### Calculated mean nearest-neighbour distance, surface energy and density of states near the Fermi level of films that contain silicon

This table gives the mean nearest-neighbour distance, surface energy and density of states near the Fermi level of 14 films that contain silicon, as obtained from PBEsol calculations carried out in VASP.

```
crystal          crystal structure    film  mean nearest-neighbour distance (Å)  surface energy (J/m²)  DOS within 0.2 eV of the Fermi level (states/eV per atom)
SiC(100)                      Ama2   7.2 Å                                 1.72                  0.801                                                        0.2
CaSi(001)                     Cmcm  13.5 Å                                 2.73                  0.875                                                        0.3
HfPtSi2(010)                Pmn2_1  11.4 Å                                 2.50                  1.988                                                        0.4
HfTa2Si6(001)                 C222  19.9 Å                                 2.59                  2.610                                                        0.4
PdSi(001)                     Pmmn   5.0 Å                                 2.44                  1.280                                                        0.4
Ni2SiGe(100)                Pmn2_1   6.7 Å                                 2.28                  1.903                                                        0.4
NiIrSi2(110)                  Pmm2   4.5 Å                                 2.33                  1.405                                                        0.6
NbWSi4(100)                   Cmmm   9.1 Å                                 2.58                  2.407                                                        0.6
TiSiGe(010)                   Fdd2  10.8 Å                                 2.57                  1.951                                                        0.7
ScCoSi(010)                   Pnma   5.9 Å                                 2.38                  2.275                                                        0.7
Ti2CoPtSi2(010)             P2_1/m   3.7 Å                                 2.33                  2.433                                                        0.7
TiMnSi2(100)                Pmn2_1   5.6 Å                                 2.38                  2.067                                                        0.8
TiSi(010)                     Cmmm   8.3 Å                                 2.62                  1.392                                                        0.8
Ce2NiSi3(11-20)              P-6m2   8.1 Å                                 2.48                  1.587                                                        1.5
```

Among the crystals in the table, CaSi(001) has the largest mean nearest-neighbour distance (2.73 Å) and SiC(100) has the smallest mean nearest-neighbour distance (1.72 Å). The density of states near the Fermi level does not follow the mean nearest-neighbour distance in any obvious way here. PdSi(001) and Ce2NiSi3(11-20) have nearly the same mean nearest-neighbour distance (2.44 Å and 2.48 Å), but their density of states near the Fermi level differs clearly: 0.4 states/eV per atom for PdSi(001) and 1.5 states/eV per atom for Ce2NiSi3(11-20).